The formation energy and mean nearest-neighbour distance of 16 crystals that contain selenium are given in the table below. None of these values is measured: each was calculated with LDA in SIESTA.

<table>
<tr><th>crystal</th><th>formation energy (eV/atom)</th><th>mean nearest-neighbour distance (Å)</th></tr>
<tr><td>Mg4CdSe2S3 (R3m)</td><td>-1.26</td><td>2.47</td></tr>
<tr><td>LiInSe2 (P-4m2)</td><td>-0.87</td><td>2.50</td></tr>
<tr><td>Ti2NbVSe8 (Pmmm)</td><td>-0.83</td><td>2.47</td></tr>
<tr><td>Mo2TeSeS2 (P3m1)</td><td>-0.82</td><td>2.48</td></tr>
<tr><td>Mo3Se2S4 (P3m1)</td><td>-0.77</td><td>2.43</td></tr>
<tr><td>MgPb5Se2S4 (Amm2)</td><td>-0.68</td><td>2.72</td></tr>
<tr><td>Mg2ZnCd3Te2Se4 (Cm)</td><td>-0.65</td><td>2.55</td></tr>
<tr><td>NbW3Se8 (P-6m2)</td><td>-0.64</td><td>2.55</td></tr>
<tr><td>GaInSeS (P-6m2)</td><td>-0.63</td><td>2.47</td></tr>
<tr><td>AlSiSe (R-3m)</td><td>-0.50</td><td>2.41</td></tr>
<tr><td>VPt3Se7S (P3m1)</td><td>-0.44</td><td>2.49</td></tr>
<tr><td>PbBi6Se10 (R-3m)</td><td>-0.44</td><td>2.92</td></tr>
<tr><td>MoSn2Se6 (R-3)</td><td>-0.37</td><td>2.58</td></tr>
<tr><td>GaGe2BiSe5 (P3m1)</td><td>-0.32</td><td>2.67</td></tr>
<tr><td>Sn2SeS3 (P3m1)</td><td>-0.25</td><td>2.68</td></tr>
<tr><td>TiPbSeC (P3m1)</td><td>0.04</td><td>2.21</td></tr>
</table>

In this table there is no clear relationship between the mean nearest-neighbour distance and the formation energy. Looking at the formation energy, the two ends of the range are TiPbSeC at 0.04 eV/atom and Mg4CdSe2S3 at -1.26 eV/atom.